## Computed volume per atom and formation energy for selected crystals that contain nickel

Using SIESTA with vdW-DF-C09, the volume per atom and formation energy were calculated for each of 15 crystals that contain nickel, and the table records the results.

<table>
<tr><th>crystal</th><th>volume per atom (Å³)</th><th>formation energy (eV/atom)</th></tr>
<tr><td>Al3NiPtRh (P3m1)</td><td>13.36</td><td>−0.8384</td></tr>
<tr><td>LaNi2Ge2 (I4/mmm)</td><td>17.05</td><td>−0.6882</td></tr>
<tr><td>NiPtSi (P3m1)</td><td>13.29</td><td>−0.5185</td></tr>
<tr><td>Co3NiSi8 (Pm-3m)</td><td>12.82</td><td>−0.5097</td></tr>
<tr><td>HfNi2 (cubic Laves)</td><td>13.20</td><td>−0.5071</td></tr>
<tr><td>NiSi (P2_13)</td><td>11.30</td><td>−0.4596</td></tr>
<tr><td>TiAlNi6 (Pmm2)</td><td>11.22</td><td>−0.4370</td></tr>
<tr><td>Al4NiOs3 (Im-3m)</td><td>13.26</td><td>−0.3992</td></tr>
<tr><td>CoNiRu2Si8 (R3m)</td><td>14.06</td><td>−0.3547</td></tr>
<tr><td>CoNiPt2Ge4 (Pm)</td><td>14.84</td><td>−0.3410</td></tr>
<tr><td>ZnNiPt2 (P4/mmm)</td><td>13.44</td><td>−0.3222</td></tr>
<tr><td>NbVNi6 (C2/m)</td><td>11.39</td><td>−0.2941</td></tr>
<tr><td>Ga4Ni3 (C2/m)</td><td>14.28</td><td>−0.2553</td></tr>
<tr><td>Ni4N (Pm-3m)</td><td>10.01</td><td>−0.0420</td></tr>
<tr><td>In3Ni8Bi (P-6m2)</td><td>14.04</td><td>0.0711</td></tr>
</table>

At one end of the range stood LaNi2Ge2, with a volume per atom of 17.05 Å³, the largest volume per atom in the table. At the other end stood Ni4N, with 10.01 Å³. The formation energy did not follow the volume per atom in any clear way here. For Al3NiPtRh and Al4NiOs3, the volume per atom hardly differed (13.36 Å³ against 13.26 Å³), yet the formation energy was −0.8384 eV/atom for the first and −0.3992 eV/atom for the second.